Below you will find band gap and effective electron mass of 8 crystals of space group Imm2. The numbers come from LDA calculations run in VASP 6.6.1. The geometries were taken as relaxed with r2SCAN, a different method from the one used for these results. Keep in mind that the mean atomic mass is taken from the formula rather than calculated.

```
crystal     mean atomic mass (u)  band gap (eV)  electron mass (mₑ)
CsRbPdBr5F                    83          0.527                0.65
GaInCu2O4                     47          0.552                0.46
Sn2SeS3                       69          0.612                0.39
HfSi2PbO8                     47          1.422                0.29
ScGaCu2O4                     38          1.432                0.61
AlGaCu2O4                     36          1.518                0.56
HfSi2SnO8                     40          2.920                0.35
LuYAl2O6                      41          4.388                0.77
```

Sorting by band gap mostly sorts by mean atomic mass in reverse: crystals with a larger band gap generally show a lower mean atomic mass. The trend breaks for LuYAl2O6 and ScGaCu2O4. With 4.388 eV against 1.432 eV, the band gap of LuYAl2O6 is larger, while its mean atomic mass of 41 u is higher than the 38 u of ScGaCu2O4. The largest band gap in the table belongs to LuYAl2O6, at 4.388 eV, and the smallest to CsRbPdBr5F, at 0.527 eV.